### Crystals of space group Pm-3m: Debye temperatures

The Debye temperatures of 8 crystals of space group Pm-3m were computed with MACE-MPA-0 in MACE 0.3.16. The table collects the results. Mean atomic masses are taken from the formulas, not from the calculations.

| crystal | elastic Debye temperature (K) | mean atomic mass (u) |
|---|---|---|
| ZrHf3C4 | 601.06 | 84.34 |
| Ti3AuC | 410.87 | 70.52 |
| Li3InB | 305.50 | 29.29 |
| Sc3AlN | 616.67 | 35.17 |
| Mn3InC | 462.74 | 58.33 |
| Sc3TlN | 434.13 | 70.65 |
| Al3InSe4 | 256.13 | 63.96 |
| MgSn3Se4 | 212.31 | 87.04 |

The Debye temperature is highest for Sc3AlN and lowest for MgSn3Se4. We find no clear link between the mean atomic mass and the Debye temperature here. The mean Debye temperature is 491.56 K over the 3 crystals that contain carbon and 364.95 K over the remaining ones.